Calculated values of mean nearest-neighbour distance and density across crystals that contain sulfur

The data set covers 11 crystals that contain sulfur. For each of them the mean nearest-neighbour distance and density were calculated in GPAW with PBEsol, and the results are listed in the table.

```
crystal         structure  mean nearest-neighbour distance (Å)  density (g/cm³)
Sc2CuAgS4             I-4                               2.3577              3.7
Cd4SO3              P-43m                               2.2389              6.2
La4SeSO4             P2/m                               2.5237              6.2
Cs2GeCS             P-6m2                               2.6819              4.8
Cd4Se3S             Pm-3m                               2.7832              6.9
TiSO5                Pnma                               1.5655              2.7
Sn5Pb3Te4Se2S2         P1                               2.9177              7.1
ReTeS               F-43m                               2.4822              9.2
Ge2Pb2TeSe2S       P4/mmm                               2.8708              7.0
TlAsS2               R-3m                               2.7058              6.5
Mg3CdS4              P3m1                               2.4552              2.8
```

Among the crystals listed, the largest mean nearest-neighbour distance belongs to Sn5Pb3Te4Se2S2 (2.9177 Å) and the smallest mean nearest-neighbour distance to TiSO5 (1.5655 Å). Looking at the mean nearest-neighbour distance and the density side by side, the two tend to increase together: a larger mean nearest-neighbour distance mostly comes with a higher density. One departure from this trend is Cd4Se3S: its mean nearest-neighbour distance of 2.7832 Å is larger than that of ReTeS (2.4822 Å), yet its density, 6.9 g/cm³, is lower than the 9.2 g/cm³ of ReTeS. Although the mean nearest-neighbour distance of ReTeS is close to that of Mg3CdS4, at 2.4822 Å compared with 2.4552 Å, the two crystals have clearly different densities, 9.2 g/cm³ for ReTeS and 2.8 g/cm³ for Mg3CdS4.